## Results for films that contain platinum: work function, density of states near the Fermi level, mean nearest-neighbour distance and surface energy

The table lists the work function, density of states near the Fermi level, mean nearest-neighbour distance and surface energy of 8 films that contain platinum, calculated with r2SCAN in the unnamed code.

\begin{tabular}{lrrrrrr}
\hline
crystal & crystal structure & film & work function (eV) & DOS within 0.2 eV of the Fermi level (states/eV per atom) & mean nearest-neighbour distance (Å) & surface energy (J/m²) \\
\hline
YGaPt2(10-10) & P6\_3/mmc & 11.3 Å & 3.7 & 0.46 & 2.64 & 1.84 \\
LaPt2Si2(110) & P4/nmm & 6.4 Å & 3.9 & 0.58 & 2.56 & 1.34 \\
Pt2Sn3(0001) & P6\_3/mmc & 19.5 Å & 4.0 & 0.38 & 2.73 & 0.84 \\
MgNbPt2(110) & P4/mmm & 8.1 Å & 4.5 & 0.71 & 2.76 & 2.08 \\
PtGe(010) & Pnma & 9.2 Å & 5.0 & 0.42 & 2.46 & 1.30 \\
PtRu2(010) & Immm & 9.6 Å & 5.0 & 1.16 & 2.61 & 3.04 \\
MgPd2Pt5(100) & I4/mmm & 5.8 Å & 5.1 & 1.31 & 2.71 & 2.03 \\
MnPt3(111) & Cu3Au type & 6.8 Å & 5.2 & 0.82 & 2.74 & 1.80 \\
\hline
\end{tabular}

The surface energy and the density of states near the Fermi level tend to rise together: where the surface energy is higher, the density of states near the Fermi level is usually higher. YGaPt2(10-10) goes against this tendency. Its surface energy is higher than that of LaPt2Si2(110) (1.84 J/m² against 1.34 J/m²), yet its density of states near the Fermi level is lower (0.46 states/eV per atom against 0.58 states/eV per atom). At the two ends of the surface energy range are PtRu2(010), with 3.04 J/m², and Pt2Sn3(0001), with 0.84 J/m².